## Computed ionisation energy, electron affinity and band gap of selected films that contain aluminium

Listed below are 9 films that contain aluminium together with their ionisation energy, electron affinity and band gap. All values were obtained from r2SCAN+rVV10 calculations performed in the unnamed plane-wave code. All calculations start from structures previously relaxed with PBEsol.

| crystal | crystal structure | film | ionisation energy (eV) | electron affinity (eV) | band gap (eV) |
|---|---|---|---|---|---|
| AlGa4SbAs4(010) | Cm | 8.1 Å | 5.2 | 4.0 | 1.158 |
| NaLiAl2Se4(110) | C222_1 | 13.2 Å | 5.7 | 2.8 | 2.923 |
| AlGaInSb2P(110) | C222_1 | 17.2 Å | 4.7 | 3.7 | 0.953 |
| Al2GaSb3(11-20) | P3m1 | 4.3 Å | 5.2 | 3.7 | 1.520 |
| Al3Ga2Sb5(100) | C2 | 14.6 Å | 4.6 | 4.2 | 0.415 |
| AlIn2Cu3O6(100) | C2/m | 10.1 Å | 5.0 | 4.4 | 0.574 |
| AlIn4As2P3(11-20) | R3m | 6.2 Å | 5.4 | 4.6 | 0.777 |
| AlInCu2O4(10-10) | P-3m1 | 10.6 Å | 4.9 | 4.3 | 0.652 |
| AlInAsP(11-20) | R3m | 16.3 Å | 5.3 | 4.1 | 1.174 |

Crystals with a larger band gap tend to have a smaller electron affinity, although the relation is not strict. The tendency does not hold for AlIn4As2P3(11-20) and Al3Ga2Sb5(100). Although the band gap of AlIn4As2P3(11-20) is larger (0.777 eV compared with 0.415 eV), its electron affinity, 4.6 eV, is larger than that of Al3Ga2Sb5(100), 4.2 eV. AlInAsP(11-20) and AlGaInSb2P(110) also do not follow the tendency. The band gap of AlInAsP(11-20) is 1.174 eV and that of AlGaInSb2P(110) is 0.953 eV, so AlInAsP(11-20) has the larger band gap. Its electron affinity, however, is 4.1 eV, which is larger than the 3.7 eV of AlGaInSb2P(110). NaLiAl2Se4(110) shows the largest band gap in the set, 2.923 eV, while Al3Ga2Sb5(100) shows the smallest, 0.415 eV. For the 5 crystals that contain indium, the band gap averages 0.826 eV. The other crystals average 1.504 eV.